In this section I turn to 10 crystals that contain boron. Their transverse speed of sound, shear modulus and maximum zone-centre phonon frequency without LO shift, as listed below, come from calculations with MACE-MPA-0 that I carried out in MACE 0.3.16.

```
crystal	structure	transverse speed of sound (km/s)	shear modulus (GPa)	max. phonon at Γ, no LO shift (cm⁻¹)
TiB	rock salt	4.8	100.0	479.18
AlInB2N4	P-4m2	4.7	110.0	951.00
B4SbAsP2	Cm	3.9	67.8	571.01
FeNiW4B4	C2/m	3.7	191.8	624.97
LaCr2BO6	R32	3.1	49.5	974.21
GePbB2O6	R-3	3.1	54.0	1162.71
Zn2AgBO4	I-42m	2.9	49.7	828.12
Hf2BO	R-3m	2.6	84.1	506.39
Mg3B2Se6	Pnnm	2.3	21.2	678.26
InBSbAs	Pmm2	1.5	12.5	404.29
```

I have looked for a pattern linking maximum zone-centre phonon frequency without LO shift and transverse speed of sound in these data and found none that is clear.

Calculations of this kind do not show whether all of these crystals can be made, and some of them exist only on paper.